Set out below are the mean nearest-neighbour distance and minimum direct gap of 8 films with (10-10) faces. Every value was calculated with the unnamed plane-wave code, using PBEsol.

```
crystal             crystal structure                   film  mean nearest-neighbour distance (Å)  minimum direct gap (eV)
MgO(10-10)                   P6_3/mmc                 18.1 Å                                 2.00                      3.1
AlN(10-10)                   wurtzite                  8.1 Å                                 1.82                      2.7
SiO2(10-10)                         –  7 Å, O at the surface                                 1.56                      2.1
InAs(10-10)                  wurtzite                  3.7 Å                                 2.60                      1.4
Ga2InP3(10-10)                 P6_3mc                  6.8 Å                                 2.35                      1.1
CdSe(10-10)                  wurtzite                 14.9 Å                                 2.60                      1.0
Al2Ga3InSb6(10-10)               P31m                  6.6 Å                                 2.65                      0.9
BaNaP(10-10)                    P-62m                 13.6 Å                                 3.01                      0.6
```

There is a general tendency for the minimum direct gap to be smaller in those crystals whose mean nearest-neighbour distance is larger. The tendency does not hold for MgO(10-10) and SiO2(10-10). Although the mean nearest-neighbour distance of MgO(10-10) is larger (2.00 Å as against 1.56 Å), its minimum direct gap of 3.1 eV is larger than the 2.1 eV of SiO2(10-10). The extremes of mean nearest-neighbour distance are found in BaNaP(10-10) (3.01 Å) and SiO2(10-10) (1.56 Å).